**Crystals of space group P2_1/m that contain nitrogen: Poisson's ratio, lattice parameter b and Young's modulus**

Calculations with MACE-MPA-0 in MACE 0.3.16 provide the Poisson's ratio, lattice parameter b and Young's modulus of the 7 crystals of space group P2_1/m that contain nitrogen shown in the table below.

```
crystal   Poisson's ratio  b (Å)  Young's modulus (GPa)
GeSn2N4              0.38   3.33                  96.14
ZrHfNbN3             0.31   3.18                 295.92
Ti3CN2               0.21   3.02                 476.45
Nb2Cr2CN             0.30   3.12                 361.75
Hf2GeN4              0.30   3.44                 112.40
Si2SnN4              0.34   3.08                 163.33
Ge2SnN4              0.36   3.22                 137.52
```

Of the crystals listed, Hf2GeN4 has the largest lattice parameter b, at 3.44 Å, and Ti3CN2 the smallest lattice parameter b, at 3.02 Å. In general, the lattice parameter b decreases as the Young's modulus increases, although the correspondence is not strict. ZrHfNbN3 departs from this tendency. Its Young's modulus is higher than that of Si2SnN4 (295.92 GPa against 163.33 GPa), yet its lattice parameter b is larger (3.18 Å against 3.08 Å). The mean lattice parameter b is 3.33 Å among the 3 crystals that contain germanium and 3.10 Å among those that do not.